**Table of surface energy and work function for films that contain cobalt**

The table below lists the surface energy and work function of 6 films that contain cobalt. All values were calculated with PBE in Quantum ESPRESSO 7.5.

```
crystal          crystal structure    film  surface energy (J/m²)  work function (eV)
CoNiB2(010)                 Pmc2_1  11.7 Å                    2.2               4.997
CoTe2(010)                    Pnnm  12.6 Å                    0.3               4.763
CoIrSi2(010)                Pmc2_1  18.6 Å                    2.7               4.683
ZrHfCo4Si4(010)               C2/m   5.6 Å                    2.5               4.516
CoGe(100)                     C2/m  17.4 Å                    1.7               4.474
Fe2CoNi(010)                    Cm   7.5 Å                    2.3               4.157
```

CoIrSi2(010) came out with the highest surface energy, 2.7 J/m², and CoTe2(010) with the lowest surface energy, 0.3 J/m². The work function and the surface energy did not appear to be related in any clear way.